**Table of net spin moment per atom and Fermi velocity, crystals that contain nickel**

The table lists 6 crystals that contain nickel with their net spin moment per atom and Fermi velocity, calculated with rSCAN in Quantum ESPRESSO 7.5. Prior to these calculations, all structures had been relaxed with PBE.

| crystal | structure | net moment per atom (μB) | mean Fermi velocity (×10⁵ m/s) |
|---|---|---|---|
| NiPd | R-3m | 0.56 | 3.71 |
| NiPd | C2/m | 0.56 | 2.64 |
| MnFeNi2 | Pmmm | 2.06 | 4.68 |
| FeNiPdPt | Pmmm | 1.27 | 3.90 |
| Ni2Pt | Immm | 0.67 | 3.02 |
| NiPd | CsCl type | 0.56 | 3.76 |

A larger net spin moment per atom tends to go with a higher Fermi velocity, though not in every case. Against the tendency, the Fermi velocity of Ni2Pt is lower than that of NiPd (CsCl type) (3.02 ×10⁵ m/s against 3.76 ×10⁵ m/s), although Ni2Pt has the larger net spin moment per atom (0.67 μB against 0.56 μB).